Computed formation energy, mean nearest-neighbour distance, density of states near the Fermi level and density across crystals that contain tin

For 15 crystals that contain tin, we calculated the formation energy, mean nearest-neighbour distance, density of states near the Fermi level and density with rev-vdW-DF2 as implemented in VASP 6.6.1.

| crystal | formation energy (eV/atom) | mean nearest-neighbour distance (Å) | DOS within 0.2 eV of the Fermi level (states/eV per atom) | density (g/cm³) |
|---|---|---|---|---|
| ZrGeSnC (P3m1) | 0.3762 | 2.3622 | 0.625 | 6.014 |
| Zr2Ge2SnC (P3m1) | 0.1639 | 2.4438 | 0.555 | 5.833 |
| NbSn2S6 (P-3m1) | -0.6983 | 2.5514 | 0.276 | 4.461 |
| WSnS4 (Cm) | -0.4376 | 2.4458 | 0.348 | 5.751 |
| MoSn2Se6 (R-3) | -0.3436 | 2.5989 | 0.452 | 6.099 |
| WSnSe4 (P3m1) | -0.2089 | 2.6408 | 0.293 | 7.249 |
| ReSnTe3S (P3m1) | 0.0227 | 2.9070 | 0.634 | 8.015 |
| HfGeSnC (P3m1) | 0.4029 | 2.3508 | 0.571 | 7.941 |
| TiSnTe4 (P-3m1) | -0.3675 | 2.8773 | 0.541 | 6.354 |
| MoSn2Se4S2 (P-3m1) | -0.3609 | 2.6176 | 0.234 | 5.710 |
| VGeSnC (R3m) | 0.3773 | 2.1896 | 0.594 | 5.897 |
| HfWSnSe6 (P3m1) | -0.5880 | 2.6523 | 0.221 | 7.408 |
| MgNiSn2H6 (Amm2) | 0.1872 | 1.6368 | 0.107 | 4.397 |
| ReSnSe4 (P2/m) | -0.1809 | 2.5557 | 0.670 | 7.404 |
| Zr2Mo3Sn2C3 (P3m1) | 0.4521 | 2.2915 | 0.668 | 6.864 |

Of all crystals listed, ReSnTe3S has the largest mean nearest-neighbour distance (2.9070 Å), while MgNiSn2H6 has the smallest mean nearest-neighbour distance (1.6368 Å). The mean nearest-neighbour distance mostly decreases as the formation energy increases, so a higher formation energy usually means a smaller mean nearest-neighbour distance. ReSnTe3S and NbSn2S6 run against this tendency. ReSnTe3S has the higher formation energy of the two (0.0227 eV/atom against -0.6983 eV/atom), yet its mean nearest-neighbour distance is larger (2.9070 Å against 2.5514 Å).

The calculations say nothing about whether each of these crystals can be made. Several exist only on paper.